Density of states near the Fermi level, degree of spin polarisation near the Fermi level and maximum atomic spin moment for crystals that contain aluminium

The data set covers 11 crystals that contain aluminium. For each crystal it gives density of states near the Fermi level, degree of spin polarisation near the Fermi level and maximum atomic spin moment, calculated with PBE using VASP 6.6.1.

```
crystal              DOS within 0.2 eV of the Fermi level (states/eV per atom)  degree of spin polarisation (%)  max. spin moment of an atom (μB)
LaTiAl2O6 (P-3m1)                                                         0.37                              100                             0.891
HfCrAlC (P6_3mc)                                                          0.48                                9                             0.992
Mn2AlAs (P2_1)                                                            0.57                               27                             2.219
Mn3Al3Ir2 (P-6m2)                                                         0.60                               30                             3.306
AlFe3B (Pm-3m)                                                            0.71                               72                             1.471
La2AlFeSe6 (P4/mmm)                                                       0.73                               54                             2.649
TiAl4Co2Mo (Pmm2)                                                         0.86                               16                             1.126
Sc2Al3Fe (R-3m)                                                           0.89                               20                             1.804
AlCoCu2 (P4/mmm)                                                          0.90                               57                             1.307
AlCo3 (Immm)                                                              1.01                               60                             1.570
Mn6AlSi (Pm-3)                                                            1.40                               33                             0.503
```

The maximum atomic spin moment ranges from 0.503 μB for Mn6AlSi to 3.306 μB for Mn3Al3Ir2. No clear trend links density of states near the Fermi level and maximum atomic spin moment in these data.